Below you will find volume per atom and lattice parameter c of 6 crystals of space group R-3 that contain sulfur. The numbers come from PBE calculations run in the unnamed code. Keep in mind that the mean atomic mass is taken from the formula rather than calculated.

| crystal | volume per atom (Å³) | mean atomic mass (u) | c (Å) |
|---|---|---|---|
| In2S3 | 23.893 | 65.2 | 18.856 |
| GaInS3 | 20.767 | 56.1 | 17.439 |
| Ga2S3 | 19.404 | 47.1 | 17.625 |
| Cr2S3 | 16.848 | 40.0 | 16.660 |
| VMnB2S6 | 16.948 | 32.0 | 17.531 |
| Al2S3 | 18.035 | 30.0 | 17.141 |

The lattice parameter c is largest for In2S3, at 18.856 Å, and smallest for Cr2S3, at 16.660 Å. Sorting by volume per atom mostly sorts by lattice parameter c as well: crystals with a larger volume per atom generally show a larger lattice parameter c. The trend breaks for GaInS3 and Ga2S3. With 20.767 Å³ against 19.404 Å³, the volume per atom of GaInS3 is larger, while its lattice parameter c of 17.439 Å is smaller than the 17.625 Å of Ga2S3. The series Al2S3 17.141 Å, Ga2S3 17.625 Å, In2S3 18.856 Å swaps one element for the next one down its group, and the lattice parameter c goes up each time.